The following table reports the volume per atom, effective electron mass and band gap of 8 crystals of space group P-3. All values were computed at the r2SCAN level with VASP.

| crystal | volume per atom (Å³) | electron mass (mₑ) | band gap (eV) |
|---|---|---|---|
| Cs3Bi2AsF18 | 17.976 | 1.75 | 3.6 |
| Na2TeO3 | 14.992 | 1.09 | 3.6 |
| KNa3Te2O6 | 16.297 | 1.46 | 3.9 |
| ZnSiCl6 | 22.991 | 1.40 | 2.2 |
| K3NaSe2O6 | 17.099 | 1.33 | 4.8 |
| Ba3Si6N2O12 | 13.814 | 0.51 | 5.3 |
| K3NaTe2O6 | 18.289 | 1.18 | 3.9 |
| Sr3Si6N2O12 | 12.817 | 0.49 | 5.2 |

The band gap tends to be smaller where the volume per atom is larger, although the trend is not strict. One departure from the trend involves K3NaSe2O6 and Na2TeO3: K3NaSe2O6 has the larger volume per atom of the two (17.099 Å³ versus 14.992 Å³) but the larger band gap (4.8 eV versus 3.6 eV). The largest band gap in the table is that of Ba3Si6N2O12, at 5.3 eV, whereas ZnSiCl6, at 2.2 eV, has the smallest. It should be kept in mind that not all of these crystals are necessarily synthesisable. The calculations do not address this, and some of the structures are purely hypothetical.